**Point defects in crystals that contain platinum: distance to the site's neighbours and change in volume per atom**

This table gives 16 point defects in crystals that contain platinum and their distance to the site's neighbours and change in volume per atom. All values come from PET-OMat-S calculations run in UPET.

| crystal | crystal structure | defect | mean distance to neighbours (Å) | change in volume (%) |
|---|---|---|---|---|
| Cu3Pt | Cu3Au type | 25% Pb | 2.73 | 4.67 |
| CoNi2PtSi4 | Pm | 25% Ga | 2.53 | 3.09 |
| LiPt2Sn | P6_3/mmc | In-doped, cell of 32 atoms | 3.14 | 1.45 |
| PdPtSi2 | Pmc2_1 | 12.5% As, +2.4% biaxial strain in the (010) plane | 2.69 | 1.15 |
| GaPt5P | P4/mmm | Cd-doped, cell of 28 atoms | 2.87 | 1.10 |
| LaPt5 | P6/mmm | 16.7% Ba | 3.43 | 0.74 |
| ZrPt3Si4 | Pm | Ge-doped, cell of 32 atoms | 2.76 | 0.73 |
| PtSnS | P2_13 | As-doped, cell of 24 atoms | 2.55 | 0.70 |
| Ni3Pt | Cmmm | 8.33% Cu | 2.60 | 0.47 |
| Al2PtRu | Heusler | 6.25% Ga | 2.63 | 0.23 |
| CuPt7 | Fm-3m | Co-doped, cell of 32 atoms | 2.77 | 0.05 |
| AlPt | P2_13 | 12.5% Mn | 2.68 | -0.05 |
| PtBi2 | P31m | 5.56% Pb | 2.84 | -0.09 |
| In7Pt3 | Im-3m | Cd-doped, cell of 40 atoms | 2.86 | -0.11 |
| Co3Ni2Pt3 | R3m | 8.33% Cu | 2.69 | -1.10 |
| Zr2TiPtSi4 | Pm | 25% Nb | 3.04 | -1.51 |

No clear link between the change in volume per atom and the distance to the site's neighbours appears in these data. Among these crystals, the change in volume per atom is largest for Cu3Pt with 25% Pb and smallest for Zr2TiPtSi4 with 25% Nb. The values are 4.67 % and -1.51 %.